Listed below are 11 point defects in crystals that contain aluminium with their substitution energy, distance to the site's neighbours and change in volume per atom. All values were computed with BEEF-vdW using VASP 6.6.1.

```
crystal  crystal structure                      defect  substitution energy (eV)  mean distance to neighbours (Å)  change in volume (%)
TiAlCu2            Heusler  Zn-doped, cell of 32 atoms                     0.440                           2.6288                -0.157
NbAlCo2            Heusler  Fe-doped, cell of 32 atoms                     0.224                           2.5756                -0.136
AlCo             CsCl type  Ge-doped, cell of 32 atoms                     1.099                           2.4529                 0.192
Ti3AlC               Pm-3m  Nb-doped, cell of 40 atoms                     0.570                           2.1547                 0.371
AlRh             CsCl type  Pt-doped, cell of 32 atoms                     0.531                           2.6421                 0.535
Al3Pt2               P-3m1  Sn-doped, cell of 45 atoms                     1.382                           2.9217                 1.151
Al2Pt         antifluorite  Cd-doped, cell of 24 atoms                     1.300                           2.7133                 1.915
AlNi7                Fm-3m  Cd-doped, cell of 32 atoms                     2.362                           2.6033                 2.015
Al                     fcc  Sb-doped, cell of 36 atoms                     1.144                           2.9574                 2.218
AlNi             CsCl type  Cd-doped, cell of 32 atoms                     2.749                           2.6707                 3.110
MgAl2O4               Cmcm  Se-doped, cell of 70 atoms                     7.860                           2.2872                 3.385
```

The highest substitution energy in the table belongs to Se-doped MgAl2O4 (7.860 eV), the lowest to Fe-doped NbAlCo2 (0.224 eV). The change in volume per atom and the substitution energy broadly increase together across the table.

Compare Pt-doped AlRh and Ge-doped AlCo. The change in volume per atom is larger for Pt-doped AlRh (0.535 %) than for Ge-doped AlCo (0.192 %), while the substitution energy is lower for Pt-doped AlRh (0.531 eV) than for Ge-doped AlCo (1.099 eV). A further exception is Sb-doped Al, which has a larger change in volume per atom than Sn-doped Al3Pt2 (2.218 % against 1.151 %), yet its substitution energy is lower: 1.144 eV against 1.382 eV. All defects are taken as neutral, and their energies are for atoms exchanged with the pure elements.